# A table of density and volume per atom for crystals that contain nickel

For 17 crystals that contain nickel, the density and volume per atom were calculated with PET-MAD-S 1.6 using UPET 0.3.1, and the results are given below. The mean atomic mass in the table is not a calculated result but follows directly from the formula.

```
crystal,density (g/cm³),volume per atom (Å³),mean atomic mass (u)
BaNiSnTe4 (I-4),6.2,31.4,117.9
NiSnSe (P2_13),7.7,18.5,85.5
Al10NiMo (P312),4.0,14.8,35.4
Co2NiS4 (spinel),5.0,14.3,43.5
NiPt3Si4 (Pm),10.9,14.3,94.5
NiPt2IrSi4 (Pm),11.1,14.1,94.2
Co2NiPdGe4 (Pm),8.6,13.8,71.7
NiPd2RuSi4 (Pm),7.4,13.7,60.6
TiNiSi (Pnma),5.7,13.0,44.9
Ni2CuSn (Ama2),9.6,12.9,74.9
HfNi6Si3Ge3 (P-6m2),8.5,12.6,64.1
Ti6Ni16Ge7 (Fm-3m),8.0,12.4,59.8
NiPd7B4 (Cm),9.5,12.3,70.6
Al3CoNi2 (P-3m1),6.1,11.6,42.9
Ni2Ge (Pnma),9.1,11.5,63.3
YNi2B2C (I4/mmm),6.1,10.8,40.0
Ni3Si (Cu3Au type),8.1,10.4,51.0
```

Crystals with a higher density mostly have a higher mean atomic mass as well. Compared with BaNiSnTe4, Ni2Ge has a higher density (9.1 g/cm³ against 6.2 g/cm³) but a lower mean atomic mass (63.3 u against 117.9 u), which runs against the trend. Density is the mean atomic mass divided by the volume per atom. For BaNiSnTe4 the volume per atom is 31.4 Å³, against 11.5 Å³ for Ni2Ge, and this outweighs the heavier atoms of BaNiSnTe4, which is therefore the less dense crystal.